Results for crystals of four elements: refractive index and elastic constant C12

For 8 crystals of four elements, the refractive index and elastic constant C12 were calculated with PBEsol, using VASP, and are collected in the table.

```
crystal     structure  long-wavelength refractive index  C12 (GPa)
ZnAg2SiS4         I-4                               2.6      66.46
AlGaAg2S4         I-4                               2.6      65.81
Sr2CdSe2F2      P-4m2                               2.2      24.47
Sr2HfPbO6       Fm-3m                               2.2      80.16
ScAl2InO6       P-3m1                               2.0     150.38
ScAl2GaO6       P-3m1                               2.0     173.78
KBa2BrO6        Fm-3m                               2.0      39.52
CsKHCl           P4mm                               1.6      11.50
```

The highest elastic constant C12 in the table is found for ScAl2GaO6 (173.78 GPa), the lowest for CsKHCl (11.50 GPa). No clear relation between the refractive index and the elastic constant C12 is seen in this table. A mean elastic constant C12 of 129.99 GPa is found for the 3 crystals that contain aluminium. For the others, the mean is 44.42 GPa.